### Table of maximum shift of a host atom and outward shift of the neighbours for point defects in crystals that contain nickel

Maximum shift of a host atom and outward shift of the neighbours of 9 point defects in crystals that contain nickel, from EAM calculations in LAMMPS.

| crystal | crystal structure | defect | max. shift of a host atom (Å) | mean outward shift of neighbours (Å) |
|---|---|---|---|---|
| CoNiCu | I4mm | Ni-on-Co antisite, cell of 27 atoms | 0.001 | -0.001 |
| FeCo8Ni3 | P-31m | Ni-on-Co antisite (next to 8 Co, 1 Fe and 3 Ni), cell of 36 atoms | 0.002 | -0.001 |
| FeNi3 | I4/mmm | Ni vacancy (site 1 of 2), cell of 31 atoms | 0.021 | -0.020 |
| FeNi | R-3m | Fe vacancy, cell of 31 atoms | 0.028 | -0.026 |
| ZrNi5 | F-43m | Ni-on-Zr antisite, cell of 24 atoms | 0.037 | -0.034 |
| Al2CoNi | P4/mmm | Ni vacancy, cell of 31 atoms | 0.041 | -0.041 |
| ZrNi2 | cubic Laves | Zr-on-Ni antisite, cell of 24 atoms | 0.086 | 0.083 |
| Zr2Ni | I4/mcm | Zr-on-Ni antisite, cell of 24 atoms | 0.120 | 0.108 |
| Ni7Ag | Fm-3m | Ni vacancy (next to 2 Ag and 10 Ni), cell of 31 atoms | 0.162 | -0.022 |

The largest outward shift of the neighbours belongs to the Zr-on-Ni antisite in Zr2Ni at 0.108 Å, the smallest outward shift of the neighbours to the Ni vacancy in Al2CoNi at -0.041 Å. Here, knowing outward shift of the neighbours says little about maximum shift of a host atom. 3 crystals contain zirconium. Their mean outward shift of the neighbours is 0.052 Å, that of the others -0.018 Å.